# Crystals of space group P-6m2 that contain nitrogen: volume per atom and density of states near the Fermi level

The volume per atom and density of states near the Fermi level of 11 crystals of space group P-6m2 that contain nitrogen were obtained from PBE calculations run in VASP, and the results are tabulated here.

| crystal | volume per atom (Å³) | DOS within 0.2 eV of the Fermi level (states/eV per atom) |
|---|---|---|
| BeSiN2 | 9.7 | 0.109 |
| HfNb2VN4 | 10.6 | 0.268 |
| ZrTiN2 | 10.9 | 0.289 |
| HfNb3C2N2 | 11.2 | 0.343 |
| ZrNbN2 | 11.4 | 0.394 |
| TaNb4C2N3 | 11.2 | 0.448 |
| TiNb4C2N3 | 11.0 | 0.514 |
| W2MoN3 | 10.3 | 0.550 |
| TiV2CN2 | 9.3 | 0.619 |
| CrW2N3 | 9.9 | 0.753 |
| ScV2BrN2 | 13.2 | 0.758 |

No clear relation between the density of states near the Fermi level and the volume per atom was seen in this table. Similar densities of states near the Fermi level did not mean similar volumes per atom. CrW2N3 and ScV2BrN2 had densities of states near the Fermi level of 0.753 states/eV per atom and 0.758 states/eV per atom but volumes per atom of 9.9 Å³ and 13.2 Å³.